For each of the 6 crystals that contain indium below, the minimum optical phonon frequency, bulk modulus, maximum zone-centre phonon frequency without LO shift and formation energy were calculated with PBE, using VASP.

```
crystal	structure	min. optical phonon at Γ (cm⁻¹)	bulk modulus (GPa)	max. phonon at Γ, no LO shift (cm⁻¹)	formation energy (eV/atom)
GaInN2	R-3m	118	178.46	539.2	0.21
InBiN2	P4/mmm	-88	132.44	267.1	0.62
In2CO	P3m1	76	96.07	507.6	-0.08
Al2In4As3P3	P3m1	33	59.60	413.7	-0.30
In4As3P	P3m1	33	50.58	294.4	-0.22
GaIn3As2P2	P-4m2	48	52.12	306.3	-0.25
```

Of the crystals listed, InBiN2 has the highest formation energy (0.62 eV/atom) and Al2In4As3P3 the lowest (−0.30 eV/atom). As a rule, though not always, a higher bulk modulus comes with a higher formation energy. The tendency does not hold for Al2In4As3P3 and In4As3P. Although Al2In4As3P3 has a higher bulk modulus (59.60 GPa, against 50.58 GPa for In4As3P), its formation energy of −0.30 eV/atom is lower than the −0.22 eV/atom of In4As3P. Where a phonon frequency is shown with a minus sign, it is imaginary, and the structure cannot be regarded as stable in this form.